Maximum atomic spin moment and density of states near the Fermi level of films with (100) faces that contain ruthenium

The maximum atomic spin moment and density of states near the Fermi level below were calculated for 6 films with (100) faces that contain ruthenium with r2SCAN, using VASP 6.6.1. Structures come from an earlier relaxation with PBEsol.

| crystal | crystal structure | film | max. spin moment of an atom (μB) | DOS within 0.2 eV of the Fermi level (states/eV per atom) |
|---|---|---|---|---|
| CoRuSiGe(100) | P2_1 | 9.2 Å | 0.718 | 0.481 |
| CoNi2Cu2Ru(100) | – | 12 Å, Ru at the surface | 1.942 | 0.737 |
| Co3IrRu2(100) | – | 9 Å, Ir at the surface | 1.852 | 1.053 |
| CoRuSi2(100) | P2_1 | 9.1 Å | 0.594 | 0.409 |
| Co2Ru(100) | C2/m | 9.0 Å | 2.022 | 1.166 |
| Co5Ru(100) | C2/m | 6.1 Å | 1.990 | 1.036 |

Crystals with a higher density of states near the Fermi level mostly have a larger maximum atomic spin moment as well. Compare Co3IrRu2(100) and CoNi2Cu2Ru(100): the density of states near the Fermi level of Co3IrRu2(100) is higher (1.053 states/eV per atom against 0.737 states/eV per atom), but its maximum atomic spin moment is smaller (1.852 μB against 1.942 μB). Of all entries, Co2Ru(100) has the highest density of states near the Fermi level (1.166 states/eV per atom) and CoRuSi2(100) the lowest density of states near the Fermi level (0.409 states/eV per atom).